This entry gives the calculated Poisson's ratio and Fermi velocity for 15 crystals that contain vanadium, obtained with r2SCAN in the unnamed code.

```
crystal   structure  Poisson's ratio  mean Fermi velocity (×10⁵ m/s)
VWC2           Pmm2             0.26                             2.9
V2CrFe      Heusler             0.29                             3.5
NbVMo          I4mm             0.45                             4.4
VRh3     Cu3Au type             0.25                             5.1
VSi       rock salt             0.41                             4.0
HfVB2        P4/mmm             0.24                             6.6
VPt2           Immm             0.30                             4.9
ZrVC2         P-6m2             0.34                             4.2
TaVW2        P4/mmm             0.38                             5.7
TaVRuW        F-43m             0.32                             3.2
Ti2VPt      Heusler             0.31                             2.8
NbVC           P3m1             0.31                             2.6
VWN2          P-6m2             0.23                             4.4
TaVN           P3m1             0.29                             4.7
VMoN2          Imm2             0.23                             4.0
```

The Poisson's ratio and the Fermi velocity show no clear relation in this table. Among the crystals that contain carbon, 3 in number, the Fermi velocity averages 3.2 ×10⁵ m/s. Among the rest it averages 4.4 ×10⁵ m/s. At 6.6 ×10⁵ m/s, the Fermi velocity of HfVB2 is the highest in the table. The lowest Fermi velocity belongs to NbVC, with 2.6 ×10⁵ m/s.